Listed here are 14 crystals of space group Imm2 together with their estimated Vickers hardness, mean nearest-neighbour distance and bulk modulus, each obtained from a SevenNet-l3i5 calculation in SevenNet.

```
crystal       estimated Vickers hardness (GPa)  mean nearest-neighbour distance (Å)  bulk modulus (GPa)
AlB2N3                                    25.1                                1.627                 271
Si3GeC2                                   10.8                                2.018                 118
AlB2As3                                    6.6                                2.141                  76
AlIn2P2N                                   4.5                                2.284                  82
AlB2Sb3                                    5.2                                2.382                  64
Al2Ga3AsP4                                 5.9                                2.388                  75
Si2Ge3Sn                                   4.4                                2.461                  68
Al5Sb2As2P                                 4.0                                2.497                  61
Ga2In3As5                                  3.8                                2.560                  52
In3As2P                                    3.7                                2.618                  50
AlIn2SbAs2                                 3.1                                2.635                  50
Al2In3Sb3As2                               2.7                                2.687                  46
In5Sb2As2P                                 2.9                                2.688                  43
In8Sb6AsP                                  2.2                                2.755                  41
```

Taken as a whole, the table shows a tendency for the bulk modulus to be lower in crystals whose mean nearest-neighbour distance is larger. Not every pair follows the pattern. For AlIn2P2N and AlB2As3, the mean nearest-neighbour distances are 2.284 Å and 2.141 Å, so AlIn2P2N has the larger mean nearest-neighbour distance, yet the bulk moduli are 82 GPa and 76 GPa, and the bulk modulus of AlIn2P2N is the higher one.